# Calculated mean nearest-neighbour distance and in-plane Young's modulus for single layers that contain sulfur

Below you will find mean nearest-neighbour distance and in-plane Young's modulus of 6 single layers that contain sulfur. The numbers come from PET-OMat-S calculations run in UPET 0.3.1.

\begin{tabular}{lrr}
\hline
crystal & mean nearest-neighbour distance (Å) & in-plane Young's modulus (N/m) \\
\hline
Mo3Se2S4 & 2.4393 & 108.03 \\
HfS2 & 2.5524 & 72.33 \\
ZrSnS4 & 2.5736 & 57.30 \\
Li3Ga2FeS6 & 2.3426 & 32.90 \\
GaHgSeS & 2.5145 & 32.63 \\
GaAgSeS & 2.4742 & 24.32 \\
\hline
\end{tabular}

The mean nearest-neighbour distance is largest for ZrSnS4, at 2.5736 Å, and smallest for Li3Ga2FeS6, at 2.3426 Å. We could not find any clear link between mean nearest-neighbour distance and in-plane Young's modulus in these results.